Survey of density of states near the Fermi level and mean nearest-neighbour distance in crystals of space group F-43m

The table lists the density of states near the Fermi level and mean nearest-neighbour distance of 9 crystals of space group F-43m, calculated with PBEsol in VASP.

| crystal | DOS within 0.2 eV of the Fermi level (states/eV per atom) | mean nearest-neighbour distance (Å) |
|---|---|---|
| CaLiAlHg | 0.2 | 2.94 |
| CsRbAgAuCl6 | 0.2 | 2.73 |
| Li2AlRh | 0.3 | 2.57 |
| BaMnWSiO6 | 0.4 | 2.12 |
| MgCdAgSn | 0.5 | 3.01 |
| NiAu2Sn | 0.5 | 2.78 |
| Na2InSn | 0.6 | 3.22 |
| MgZrInRu | 0.7 | 2.87 |
| ScHfCo4 | 1.1 | 2.52 |

Within this set, the mean nearest-neighbour distance does not follow the density of states near the Fermi level in any recognizable way. No crystal in the table exceeds the mean nearest-neighbour distance of Na2InSn, which is 3.22 Å. None falls below that of BaMnWSiO6, which is 2.12 Å. Some of these crystals exist only on paper. Calculations of this kind do not show which of them can be made.